This table collects the band gap and effective electron mass of 11 crystals that contain sulfur. Each value was calculated in GPAW with LDA. The geometries had been optimized with HSE06+D3 prior to the calculations reported here.

```
crystal     structure  band gap (eV)  electron mass (mₑ)
SiS2        CdI2 type           1.33               0.384
Bi4TeSe3S2         Cm           0.32               0.136
H2C10SO2F4        P-1           3.12               1.083
HfS3           P2_1/m           0.87               0.579
InS              R-3m           0.63               0.138
Sb2S3            Pnma           1.23               0.397
Bi2TeSeS         C2/m           0.31               0.103
GeSeS          P2_1/c           1.60               0.711
Ga8Se5S3         P3m1           0.93               0.170
WS2               R3m           1.06               0.550
GeSeS              Pc           1.63               0.717
```

Crystals with a larger effective electron mass tend to have a larger band gap as well. The comparison of HfS3 with SiS2 departs from the trend: the effective electron mass is 0.579 mₑ for HfS3 and 0.384 mₑ for SiS2, but the band gap is 0.87 eV and 1.33 eV, so HfS3 has the smaller value. Of all entries, H2C10SO2F4 shows the largest effective electron mass and Bi2TeSeS the smallest, with values of 1.083 mₑ and 0.103 mₑ.